# Table of work function and density of states near the Fermi level for films that contain silicon

Listed here are work function and density of states near the Fermi level for 10 films that contain silicon. They were obtained from calculations with GPAW 26.7.0 at the SCAN level. All calculations used geometries relaxed beforehand with LDA.

```
crystal	crystal structure	film	work function (eV)	DOS within 0.2 eV of the Fermi level (states/eV per atom)
Zr2Ti3Si5(010)	–	10 Å, Zr at the surface	3.25	0.576
Hf2Si(101)	I4/mcm	10.0 Å	3.48	0.555
Hf2Ti3Si5(010)	–	10 Å, Hf at the surface	3.48	0.489
TiSi(010)	–	10 Å, Ti at the surface	3.68	0.620
TiSi2(001)	–	8 Å, Ti at the surface	3.77	0.694
Ta2V3Si10(001)	–	10 Å, Ta at the surface	3.90	0.589
VSi2(001)	–	10 Å, V at the surface	4.21	0.736
TiTaSi4(001)	–	8 Å, Ta at the surface	4.22	0.647
Ti3Mo2Si5(010)	–	10 Å, Mo at the surface	4.22	0.798
W3Si4Ge2(010)	C2/m	6.8 Å	4.40	0.668
```

Of the crystals listed, W3Si4Ge2(010) has the largest work function, at 4.40 eV, and Zr2Ti3Si5(010) the smallest, at 3.25 eV. In general, the density of states near the Fermi level is higher where the work function is larger. The relation is a tendency, not a rule. TiTaSi4(001) and TiSi2(001) do not follow this tendency. TiTaSi4(001) has the larger work function (4.22 eV against 3.77 eV), but its density of states near the Fermi level (0.647 states/eV per atom) is lower than that of TiSi2(001) (0.694 states/eV per atom).